Calculated maximum atomic spin moments of crystals of space group Fm-3m that contain oxygen

I calculated the maximum atomic spin moments of 18 crystals of space group Fm-3m that contain oxygen with HSE06, using the unnamed plane-wave code, and collected the results in the table below. The geometries were relaxed with PBE in a separate step before I ran these calculations. Note on the mean atomic mass: it is derived from the formula, not from the calculations.

| crystal | mean atomic mass (u) | max. spin moment of an atom (μB) |
|---|---|---|
| BaCaRu2O6 | 47.6 | 1.27 |
| CaLaRu2O6 | 47.7 | 0.89 |
| La2TiCoO6 | 48.1 | 2.64 |
| Ba2NaRuO6 | 49.5 | 0.63 |
| Ba2TiRuO6 | 52.0 | 1.19 |
| La2ZrCoO6 | 52.4 | 2.66 |
| Ba2CoMoO6 | 52.6 | 2.72 |
| Ce2ZrNiO6 | 52.6 | 1.69 |
| Ce2ZrCoO6 | 52.6 | 1.01 |
| Ce2ZrZnO6 | 53.3 | 0.98 |
| La2CoSnO6 | 55.1 | 2.61 |
| BaLaRu2O6 | 57.4 | 0.89 |
| Ba2NaOsO6 | 58.4 | 0.50 |
| Ba2RuSnO6 | 59.0 | 1.21 |
| Lu2ZrCoO6 | 59.6 | 0.75 |
| La2HfCoO6 | 61.1 | 2.65 |
| TiRuPb2O6 | 65.9 | 1.17 |
| MnHg2ReO6 | 73.8 | 3.91 |

The maximum atomic spin moment is largest for MnHg2ReO6, at 3.91 μB, and smallest for Ba2NaOsO6, at 0.50 μB. The mean atomic mass and the maximum atomic spin moment appear unrelated in this set of crystals. I split the table into the 7 crystals that contain ruthenium and the others. The mean maximum atomic spin moment is 1.04 μB for the first group and 2.01 μB for the second. In the series La2TiCoO6 2.64 μB, La2ZrCoO6 2.66 μB, La2HfCoO6 2.65 μB, only one element changes, moving down a group of the periodic table, but the maximum atomic spin moment neither rises nor falls all the way. With mean atomic mass values of 52.0 u and 52.6 u, Ba2TiRuO6 and Ba2CoMoO6 are almost alike in this respect. Their maximum atomic spin moment values, 1.19 μB and 2.72 μB, are not. Calculations of this kind do not show whether all of these crystals can be made, and some of them exist only on paper.